Table: maximum atomic spin moment and work function of films with (110) faces

This entry records the maximum atomic spin moment and work function of 17 films with (110) faces. The values came from PBEsol calculations run in VASP.

```
crystal,crystal structure,film,max. spin moment of an atom (μB),work function (eV)
NbFeCoSi(110),F-43m,4.1 Å,0.000,4.3
V2MnCo(110),P4/mmm,4.0 Å,0.000,4.7
NiCu(110),CsCl type,11.8 Å,0.365,5.0
AlCoNiIr(110),–,"8 Å, Ni at the surface",1.499,5.1
Co3Ni2Ru(110),Pmmm,6.1 Å,1.690,5.2
Co2Ni(110),I4/mmm,8.6 Å,1.846,4.9
CoNiPdPt(110),P4mm,5.6 Å,2.063,5.2
AlFeCo2(110),Heusler,4.0 Å,2.622,4.8
ZnFeNi2(110),Pmmm,8.1 Å,2.833,5.0
FeCo2Ni(110),P4/mmm,6.9 Å,2.895,4.7
Al5Fe2Ni7(110),–,"14 Å, Fe at the surface",2.992,4.8
MnCrNiPd(110),–,"8 Å, Cr at the surface",3.559,4.6
MnFe3(110),P4/mmm,3.9 Å,3.878,4.2
LiMnPd2(110),Heusler,4.3 Å,3.973,4.2
BaMnAu2(110),P4/mmm,7.3 Å,4.043,2.6
DyNiSb(110),half-Heusler,4.4 Å,4.565,3.2
SmCd(110),CsCl type,5.4 Å,5.621,3.0
```

A larger maximum atomic spin moment tended to go with a smaller work function in this table. ZnFeNi2(110) and NbFeCoSi(110) were one exception. Although ZnFeNi2(110) had the larger maximum atomic spin moment (2.833 μB, against 0.000 μB for NbFeCoSi(110)), its work function of 5.0 eV was larger than the 4.3 eV of NbFeCoSi(110).

The mean maximum atomic spin moment was 1.577 μB among the 8 crystals that contain cobalt and 3.537 μB among the rest. LiMnPd2(110) and BaMnAu2(110) had nearly the same maximum atomic spin moment (3.973 μB and 4.043 μB) but clearly different values of work function (4.2 eV and 2.6 eV).